**Computed maximum gap near the Fermi level and maximum atomic spin moment, point defects in crystals that contain oxygen**

For each of 16 point defects in crystals that contain oxygen, the maximum gap near the Fermi level and maximum atomic spin moment were calculated with PBEsol0 using VASP and are given in the table below. The geometries used here come from an earlier relaxation with PBEsol.

```
crystal  crystal structure                                                                defect  max. gap near the Fermi level (eV)  max. spin moment of an atom (μB)
Si2GeO6                 C2                                            In-doped, cell of 36 atoms                               5.563                              0.17
CaMgO2                R-3m                                          Mg vacancy, cell of 27 atoms                               5.459                              0.26
ZrGeO4              I4_1/a                                            Ga-doped, cell of 24 atoms                               5.324                              0.12
Mg7ZnO8               P2/m                                                              14.3% Li                               4.982                              0.21
Mg3ZnO4               R-3m                                          Zn vacancy, cell of 31 atoms                               4.748                              0.25
TiSi2O6                 C2                                            Nb-doped, cell of 36 atoms                               4.431                              0.73
MgO              rock salt                                             P-doped, cell of 32 atoms                               3.968                              0.33
HfO2                P2_1/c                                                                25% Cu                               3.914                              0.37
ZrHfO4                  Pc                                            Cu-doped, cell of 24 atoms                               3.767                              0.44
ScInO3            P6_3/mmc                                            Cd-doped, cell of 30 atoms                               3.328                              0.13
Zr3HfO8              I-42m                                            Nb-doped, cell of 24 atoms                               3.299                              0.84
HfTi3O8               P2/m                                                              12.5% Cl                               2.489                              0.50
MgZn2O3               P3m1                                            Ni-doped, cell of 36 atoms                               1.848                              1.74
Na3ClO               Pm-3m                                                                 25% P                               1.671                              0.39
TiO2                P2_1/c                                          Ti vacancy, cell of 23 atoms                               1.557                              0.80
CdO               wurtzite  Cd vacancy, −1% biaxial strain in the (0001) plane, cell of 35 atoms                               1.415                              0.39
```

Crystals with a larger maximum atomic spin moment mostly have a smaller maximum gap near the Fermi level. Compare Nb-doped Zr3HfO8 and the Cd vacancy in CdO. The maximum atomic spin moment is 0.84 μB for Nb-doped Zr3HfO8 and 0.39 μB for the Cd vacancy in CdO, and the maximum gap near the Fermi level is 3.299 eV for Nb-doped Zr3HfO8 and 1.415 eV for the Cd vacancy in CdO. The crystal with the larger maximum atomic spin moment thus has the larger maximum gap near the Fermi level, against the tendency. The extremes of maximum atomic spin moment are 1.74 μB for Ni-doped MgZn2O3 and 0.12 μB for Ga-doped ZrGeO4.